Results for crystals of space group Cm: mean nearest-neighbour distance and band gap

For 8 crystals of space group Cm we compute the mean nearest-neighbour distance and band gap with PBE+D4 in CP2K 2026.2. The table gives the values. Unlike the other columns, the mean atomic mass results from the formula alone. We do not establish here that all of these crystals can be made. Some of them exist only on paper.

\begin{tabular}{lrrr}
\hline
crystal & mean atomic mass (u) & mean nearest-neighbour distance (Å) & band gap (eV) \\
\hline
In2SbAs & 107 & 2.703 & 0.00 \\
Ga5In2Sb5As2 & 95 & 2.596 & 0.00 \\
Ga5In2Sb5P2 & 89 & 2.545 & 0.00 \\
MgZnSe2 & 62 & 2.495 & 1.71 \\
Al3Ga2InAs6 & 65 & 2.470 & 0.76 \\
Ga7InAs7P & 72 & 2.447 & 0.17 \\
Al2AsP & 40 & 2.393 & 1.46 \\
Li3PSeS3 & 28 & 2.212 & 2.41 \\
\hline
\end{tabular}

Sorting by mean nearest-neighbour distance, we find that the mean atomic mass mostly rises along with it. MgZnSe2 departs from this tendency. Its mean nearest-neighbour distance is larger than that of Ga7InAs7P (2.495 Å against 2.447 Å), but its mean atomic mass is lower (62 u against 72 u).